Table of formation energy, net spin moment per atom and volume per atom for crystals of space group R-3m that contain nickel

The table below lists formation energy, net spin moment per atom and volume per atom for 21 crystals of space group R-3m that contain nickel. All values were calculated at the PBE level with VASP 6.6.1.

```
crystal       formation energy (eV/atom)  net moment per atom (μB)  volume per atom (Å³)
K4NiAu6Ge2                         -0.29                       0.0                 26.37
K4In2Ni7                            0.38                       0.0                 23.25
La5Al9Ni6                          -0.27                       0.0                 19.96
LuMnIn2Ni4                         -0.24                       0.5                 15.28
Lu4Ga4Co7Ni3                       -0.42                       0.3                 14.56
GaNi3Sn                            -0.29                       0.0                 14.40
In4Ni10Re5Sb                        0.33                       0.4                 14.12
Ni3AuSi6                           -0.33                       0.0                 13.98
La2Ni5B2                           -0.37                       0.0                 13.53
Co7Ni6W13                          -0.02                       0.1                 13.14
Y2Co11Ni6                          -0.15                       1.0                 12.60
VMn6Ni3Mo2                          0.06                       0.6                 12.00
FeNi6Pt                            -0.07                       0.9                 11.68
Fe4Ni                               0.03                       2.2                 11.64
Ni2Cu5                              0.01                       0.1                 11.60
Fe4CoNi2                            0.02                       2.0                 11.53
VFe2Ni                             -0.10                       0.7                 11.46
FeNi                                0.01                       1.6                 11.34
Ni3Cu                               0.01                       0.4                 11.13
FeNi3                              -0.01                       1.1                 11.10
MgNiO2                             -1.67                       0.5                  9.44
```

Fe4CoNi2 and VFe2Ni have nearly the same volume per atom (11.53 Å³ and 11.46 Å³) but clearly different net spin moments per atom (2.0 μB and 0.7 μB). In general, the net spin moment per atom is smaller where the volume per atom is larger. The relation is a tendency, not a rule. The tendency does not hold for Fe4Ni compared with MgNiO2. With a larger volume per atom (11.64 Å³, against 9.44 Å³ for MgNiO2), Fe4Ni has a larger net spin moment per atom, 2.2 μB against 0.5 μB. Averaged over the 6 crystals that contain iron, the net spin moment per atom is 1.4 μB, against 0.3 μB for the remaining crystals.